## Computed values: surface energy and density of states near the Fermi level of films with (100) faces

The table covers 10 films with (100) faces. Its columns give the surface energy and density of states near the Fermi level, computed with PBE in Quantum ESPRESSO.

```
crystal	crystal structure	film	surface energy (J/m²)	DOS within 0.2 eV of the Fermi level (states/eV per atom)
PdRuGe2(100)	P2_1	14.7 Å	0.882	0.332
Cu5Pd(100)	C2/m	12.7 Å	1.416	0.365
InBi(100)	P4/nmm	14.9 Å	0.391	0.439
VReSi4(100)	C2/m	15.4 Å	2.343	0.446
NiSi(100)	Pnma	13.0 Å	2.107	0.451
LaRuSi3(100)	I4mm	8.5 Å	1.265	0.459
HfSi2(100)	Fddd	3.8 Å	1.799	0.555
ZrGa3(100)	I4/mmm	5.9 Å	1.431	0.685
K3PtO2(100)	P4_2/mnm	9.4 Å	0.456	1.464
Pd3Pt2(100)	C2/m	4.0 Å	1.601	1.851
```

There is no clear link between surface energy and density of states near the Fermi level in this table. The surface energy ranges from 0.391 J/m² for InBi(100) to 2.343 J/m² for VReSi4(100).